For 14 crystals of space group Pm that contain carbon, the shear modulus, density and bulk modulus were computed at the PET-OMat-S level with UPET. The table gives the results.

```
crystal      shear modulus (GPa)  density (g/cm³)  bulk modulus (GPa)
CrW3CN3                      159           13.691               338.0
Ta4W2CN5                     164           14.245               319.9
Ta4Nb2CN5                    169           11.724               296.6
Ta5Nb2WC6                    106           12.921               267.8
Ta2NbMoC3                    115           11.392               264.9
Zr2TaNbC2N2                  148            8.933               256.4
HfTiCN                       160            9.430               244.0
TaNbC                        100           11.199               219.8
TiNb5Cr2C4                    98            7.062               211.2
ZrSiC2                       125            4.941               176.5
ZrSi7Ge3C5                    81            4.271               125.0
Si5Sn2C                       43            3.918                78.5
Si3Ge8C                       48            4.567                72.3
Si3Pb5C4                      14            7.008                35.6
```

The density is highest for Ta4W2CN5 at 14.245 g/cm³ and lowest for Si5Sn2C at 3.918 g/cm³. The table shows a tendency for the density to rise along with the bulk modulus. Compare ZrSi7Ge3C5 and Si3Pb5C4: the bulk modulus is 125.0 GPa for ZrSi7Ge3C5 and 35.6 GPa for Si3Pb5C4, while the density is 4.271 g/cm³ and 7.008 g/cm³. Against the tendency, the density of ZrSi7Ge3C5 is lower. A further exception is Zr2TaNbC2N2: its bulk modulus of 256.4 GPa is higher than the 219.8 GPa of TaNbC, yet its density (8.933 g/cm³) is lower than that of TaNbC (11.199 g/cm³). Crystals that contain silicon (5 in the table) reach a mean density of 4.941 g/cm³, compared with 11.177 g/cm³ for the rest.